Change in volume per atom and distance to the site's neighbours across selenium-doped crystals

For 13 selenium-doped crystals, the table gives the change in volume per atom and distance to the site's neighbours as SevenNet-l3i5+D3(BJ) calculations in SevenNet yield them.

```
crystal     crystal structure                      defect  change in volume (%)  mean distance to neighbours (Å)
SrSiO3                    P-1  Se-doped, cell of 30 atoms                 7.917                            2.180
Si3Ge3N8                   R3  Se-doped, cell of 28 atoms                 7.282                            2.297
Ca3GeO                  Pm-3m  Se-doped, cell of 40 atoms                 5.238                            2.595
Ga4InN5                   I-4  Se-doped, cell of 30 atoms                 4.754                            2.359
GaN               zinc blende  Se-doped, cell of 32 atoms                 4.553                            2.331
SrRu2O6                 P-31m  Se-doped, cell of 27 atoms                 1.625                            2.402
Ga3InAs2P2                R3m  Se-doped, cell of 32 atoms                 1.600                            2.635
BaBrF                  P4/nmm  Se-doped, cell of 24 atoms                 0.259                            3.508
Sn2Sb2Te5                  Cm  Se-doped, cell of 36 atoms                −0.637                            2.985
SbI3                      R-3  Se-doped, cell of 32 atoms                −0.863                            2.629
LuScBr2O2                P4mm  Se-doped, cell of 24 atoms                −0.953                            3.094
BaMg2Bi2                P-3m1  Se-doped, cell of 30 atoms                −1.425                            2.849
NiIBr                     R3m  Se-doped, cell of 24 atoms                −2.568                            2.386
```

The table shows a tendency for the distance to the site's neighbours to decrease as the change in volume per atom increases. One exception involves Se-doped BaBrF and Se-doped NiIBr. Although Se-doped BaBrF has the larger change in volume per atom, with 0.259 % against −2.568 %, its distance to the site's neighbours of 3.508 Å is larger than that of Se-doped NiIBr, 2.386 Å.

At the top of the range in distance to the site's neighbours stands Se-doped BaBrF with 3.508 Å. At the bottom stands Se-doped SrSiO3 with 2.180 Å. Of the crystals in the table, 3 contain bromine. Their mean distance to the site's neighbours is 2.996 Å, against 2.526 Å for the remainder.